## Calculated band gaps for crystals of space group P-4m2

This table holds band gaps for 10 crystals of space group P-4m2. The values come from HSE06 calculations run in VASP 6.6.1. All structures used here come from a prior relaxation with PBE. The mean atomic mass is not a result of the calculations. It follows directly from the formula.

```
crystal     mean atomic mass (u)  band gap (eV)
ZrTiO4                      33.8           3.84
MgZnS2                      38.5           3.71
ZrTi3O8                     30.2           3.48
Zn2TeSe                     84.3           1.82
ZnCdSe2                     83.9           1.70
Zr2Co2BiSb                 105.2           1.42
In4SbAsP2                   89.7           0.39
Ti3SnS8                     43.2           0.34
Ba2PbP2                    108.8           0.17
Sb2AsP                      87.4           0.00
```

In most pairs, the crystal with the higher mean atomic mass has the smaller band gap. Zn2TeSe and Ti3SnS8 go against this. The mean atomic mass is 84.3 u for Zn2TeSe and 43.2 u for Ti3SnS8, while the band gap is 1.82 eV for Zn2TeSe and 0.34 eV for Ti3SnS8, so Zn2TeSe has the larger band gap despite its higher mean atomic mass. The same happens for Zr2Co2BiSb and Sb2AsP. Although Zr2Co2BiSb has the higher mean atomic mass of the two (105.2 u for Zr2Co2BiSb, 87.4 u for Sb2AsP), its band gap is larger, with 1.42 eV against 0.00 eV for Sb2AsP. ZrTiO4 tops the table in band gap with 3.84 eV, while Sb2AsP comes last with 0.00 eV. Averaged over the 3 crystals that contain phosphorus, the band gap is 0.19 eV, against 2.33 eV for the rest.